# Crystals of space group Fm-3m that contain mercury: band gap, formation energy and volume per atom

VASP 6.6.1 calculations with PBE give the band gap, formation energy and volume per atom listed here for 10 crystals of space group Fm-3m that contain mercury. With PBE, band gaps usually come out smaller than measured. Not every crystal here is known to be makeable. Calculations of this kind cannot settle that, and some of these crystals exist only on paper.

```
crystal     band gap (eV)  formation energy (eV/atom)  volume per atom (Å³)
Cs2CdHgCl6            0.5                     -1.3421                 30.93
Cs2CaHgF6             3.3                     -2.7262                 19.82
Cs2CdHgF6             1.7                     -2.2176                 19.69
Li6HgCl8              2.5                     -1.5692                 19.26
Rb2CdHgF6             1.7                     -2.1999                 19.02
Li3Hg                 0.0                     -0.2910                 17.41
Cs2CdHgH6             0.0                      0.0907                 16.29
ScHg2SbO6             0.0                     -1.2706                 13.30
MnHg2ReO6             0.0                     -0.9042                 12.41
ZnFe6HgC2             0.0                      0.1083                 11.25
```

Of all crystals here, Cs2CdHgCl6 has the largest volume per atom and ZnFe6HgC2 the smallest. A larger band gap is mostly found in crystals whose volume per atom is larger. Compare Cs2CdHgCl6 and Li6HgCl8: the volume per atom is larger for Cs2CdHgCl6 (30.93 Å³, against 19.26 Å³), but the band gap is smaller (0.5 eV, against 2.5 eV).